Listed below are 6 crystals that contain zinc together with their effective electron mass and band gap. All values were obtained from optB88-vdW calculations performed in SIESTA. Structural relaxation was carried out separately, with PBE, before the properties were computed.

| crystal | structure | electron mass (mₑ) | band gap (eV) |
|---|---|---|---|
| MgZnW2O8 | P2 | 1.68 | 2.968 |
| Zn2Al3InO8 | Cm | 0.29 | 2.270 |
| Zn2SiSnO6 | R3 | 0.24 | 2.178 |
| ZnSiN2 | R3m | 0.22 | 0.768 |
| ZnCd4Te5 | Imm2 | 0.05 | 0.574 |
| Ca3Zn6BiAs3P2 | P31m | 0.13 | 0.352 |

The effective electron mass ranges from 0.05 mₑ for ZnCd4Te5 to 1.68 mₑ for MgZnW2O8. A larger effective electron mass goes, for most of the crystals, with a larger band gap.

The tendency does not hold for Ca3Zn6BiAs3P2 and ZnCd4Te5. Although the effective electron mass of Ca3Zn6BiAs3P2 is larger (0.13 mₑ compared with 0.05 mₑ), its band gap, 0.352 eV, is smaller than that of ZnCd4Te5, 0.574 eV. Averaged over the 3 crystals that contain oxygen, the effective electron mass is 0.74 mₑ, while the remaining crystals average 0.13 mₑ.